**Indium vacancies and their defect formation energy, outward shift of the neighbours and maximum shift of a host atom**

The table lists the defect formation energy, outward shift of the neighbours and maximum shift of a host atom of 14 indium vacancies. All values were calculated with PET-OMat-S in UPET.

```
crystal     crystal structure                                                defect  defect formation energy (eV)  mean outward shift of neighbours (Å)  max. shift of a host atom (Å)
Al3In5N8                   Cm            In vacancy (site 3 of 5), cell of 31 atoms                         5.718                                 0.169                           0.21
ZnIn2S4                     –     In vacancy (4-fold site), sheet, cell of 27 atoms                         3.217                                -0.168                           0.48
Ga2InP3                Cmc2_1                          In vacancy, cell of 23 atoms                         3.809                                -0.116                           0.17
In3AsP2                  Pmm2            In vacancy (site 1 of 4), cell of 23 atoms                         3.742                                -0.189                           0.50
LiInTe2                  P3m1                          In vacancy, cell of 35 atoms                         1.772                                -0.387                           1.45
In2Ag                  I4/mcm                          In vacancy, cell of 23 atoms                         0.412                                 0.133                           0.27
Al2GaInN4                 I-4                          In vacancy, cell of 31 atoms                         5.256                                 0.208                           0.21
Al2GaIn2P5                R3m            In vacancy (site 2 of 2), cell of 29 atoms                         3.680                                -0.253                           0.32
InAgSe2                 I-42d                          In vacancy, cell of 31 atoms                         3.408                                -0.123                           0.21
In2SbAs                   R3m  In vacancy (next to 3 As and 1 Sb), cell of 31 atoms                         2.654                                -0.238                           0.48
GaIn2As3                 P3m1            In vacancy (site 2 of 2), cell of 23 atoms                         2.908                                -0.261                           0.36
AlInSn2O6                  R3                          In vacancy, cell of 39 atoms                         0.362                                 0.125                           0.77
In2PN                     R3m            In vacancy (next to 1 N), cell of 27 atoms                         1.872                                 0.079                           1.52
Al3In3As5P               P3m1            In vacancy (site 1 of 3), cell of 35 atoms                         3.861                                -0.136                           0.15
```

As a rule, the defect formation energy is lower where the maximum shift of a host atom is larger. The rule is not strict. Compare the In vacancy in In3AsP2 and the In vacancy in In2Ag. The maximum shift of a host atom of the In vacancy in In3AsP2 is larger: 0.50 Å against 0.27 Å. But its defect formation energy is higher: 3.742 eV against 0.412 eV. The highest defect formation energy belongs to the In vacancy in Al3In5N8, at 5.718 eV. The lowest defect formation energy belongs to the In vacancy in AlInSn2O6, at 0.362 eV. Crystals that contain nitrogen: 3 entries, mean defect formation energy 4.282 eV. All others: mean defect formation energy 2.711 eV.

Each defect is neutral. Its energy assumes atoms are exchanged with the pure elements.